### A table of band gaps for crystals that contain selenium

VASP calculations at the HSE06 level supplied the band gaps of the 11 crystals that contain selenium collected here. All geometries had first been relaxed with PBE+D3(BJ), a different method from the one used here. The mean atomic mass column is read off the formula, not computed in the runs.

```
crystal             band gap (eV)  mean atomic mass (u)
Bi4Te3Se3 (Pm)               1.09                   146
ScBi2SbTe4Se2 (Pm)           0.93                   125
VPt2Se6 (C2/m)               0.00                   102
WMoSe4 (Pmma)                1.27                    99
ReSeS (P6_3mc)               0.00                    99
GaIn3Se3S (P3m1)             1.24                    85
Sn3Se4S2 (P-1)               1.25                    82
GeSe2 (P4_2/nmc)             0.97                    77
Sc2TeSe2 (R3m)               0.82                    75
GaSe (NiAs type)             0.00                    74
SeCl4 (P2_12_12_1)           3.22                    44
```

Set against each other, the band gaps and mean atomic masses of these crystals scatter without a clear pattern.